**Computed density of states near the Fermi level and work function: films with (100) faces**

The table lists density of states near the Fermi level and work function for 14 films with (100) faces, calculated with PBE in Quantum ESPRESSO 7.5.

| crystal | crystal structure | film | DOS within 0.2 eV of the Fermi level (states/eV per atom) | work function (eV) |
|---|---|---|---|---|
| IrO2(100) | – | 9 Å, O at the surface | 0.763 | 6.29 |
| AlNi2Sb(100) | Pmn2_1 | 7.7 Å | 0.478 | 4.49 |
| TiNbP2(100) | Imm2 | 8.3 Å | 0.924 | 4.54 |
| WMoSi4(100) | Cmmm | 9.1 Å | 0.481 | 4.29 |
| Nb2ReMo2(100) | – | 13 Å, Re at the surface | 0.732 | 4.48 |
| Ni2WMo2(100) | C2/m | 15.9 Å | 0.866 | 4.26 |
| TiWO4(100) | I-4m2 | 3.9 Å | 0.505 | 4.03 |
| RhIrO4(100) | Cmmm | 12.8 Å | 0.709 | 6.35 |
| TiCu(100) | P4/nmm | 9.4 Å | 0.862 | 3.63 |
| WMo(100) | – | 8 Å, Mo at the surface | 1.336 | 4.04 |
| TiAl4Cu(100) | P4/nmm | 6.1 Å | 0.799 | 4.29 |
| PtSi(100) | Pnma | 5.7 Å | 0.568 | 5.07 |
| MnGeSn(100) | P4/nmm | 4.3 Å | 0.629 | 4.23 |
| Y2BiO2(100) | I4/mmm | 7.8 Å | 0.227 | 3.28 |

The work function spans from 3.28 eV for Y2BiO2(100) to 6.35 eV for RhIrO4(100). Across these crystals, the work function says little about the density of states near the Fermi level. With almost equal work functions of 4.03 eV and 4.04 eV, TiWO4(100) and WMo(100) still differ clearly in density of states near the Fermi level: 0.505 states/eV per atom against 1.336 states/eV per atom.